**Change in volume per atom, maximum gap near the Fermi level and distance to the site's neighbours in a set of point defects in crystals that contain silicon**

The table lists 8 point defects in crystals that contain silicon with their change in volume per atom, maximum gap near the Fermi level and distance to the site's neighbours. All values were calculated with PBEsol in VASP.

| crystal | crystal structure | defect | change in volume (%) | max. gap near the Fermi level (eV) | mean distance to neighbours (Å) |
|---|---|---|---|---|---|
| Si15Ge | Amm2 | P-doped, cell of 32 atoms | −0.80 | 0.29 | 2.3460 |
| HfSiC2 | P3m1 | 25% N | −1.22 | 0.50 | 1.9733 |
| Si5Ge | P2/m | 5% B | −3.95 | 0.28 | 2.0565 |
| Si9Ge | R3m | P-doped, cell of 30 atoms | −0.69 | 0.41 | 2.3661 |
| MgSiN2 | Pna2_1 | 25% Sb | 8.77 | 2.00 | 2.1095 |
| Ge2SiN4 | I-42d | Sb-doped, cell of 28 atoms | 3.34 | 1.36 | 2.0811 |
| SiC | R3m | Bi-doped, +2% biaxial strain in the (111) plane, cell of 32 atoms | 1.27 | 1.27 | 2.1702 |
| TiSiO4 | Cmmm | Ag-doped, cell of 24 atoms | 4.86 | 0.69 | 2.0426 |

Here change in volume per atom and maximum gap near the Fermi level mostly rise together. A larger change in volume per atom usually comes with a larger maximum gap near the Fermi level. P-doped Si15Ge and HfSiC2 with 25% N break the pattern. With −0.80 % against −1.22 %, P-doped Si15Ge has the larger change in volume per atom. Its maximum gap near the Fermi level of 0.29 eV is smaller than the 0.50 eV of HfSiC2 with 25% N.